## Calculated volume per atom and density of crystals that contain boron

The following table collects volume per atom and density for 9 crystals that contain boron. These are calculated values, obtained with PBE using VASP. The mean atomic mass follows from the formula alone, so it is not among the calculated results.

```
crystal,volume per atom (Å³),mean atomic mass (u),density (g/cm³)
Zr2B (P4/nmm),16.74,64,6.39
B2Te (cubic Laves),13.68,50,6.04
BAs (NiAs type),12.59,43,5.65
BAs (I4/mcm),13.85,43,5.14
TaAl5B (P-3m1),15.50,47,5.00
SrB (P4/nmm),21.27,49,3.84
SiB4C (P4/mmm),9.09,14,2.54
CaB (P-3m1),18.84,25,2.24
CaB6 (P6/mmm),15.29,15,1.63
```

If we compare the density with the mean atomic mass, we see a general tendency for a higher density to come with a higher mean atomic mass. An exception is BAs (NiAs type). Its density (5.65 g/cm³) is higher than that of SrB (3.84 g/cm³), while its mean atomic mass (43 u) is lower than that of SrB (49 u). Density is the mean atomic mass divided by the volume per atom. The atoms of SrB are heavier than those of BAs (NiAs type), but they also take up more room, 21.27 Å³ against 12.59 Å³, and this is why SrB ends up less dense. Among the crystals in the table, Zr2B has the highest density (6.39 g/cm³), and CaB6 has the lowest density (1.63 g/cm³).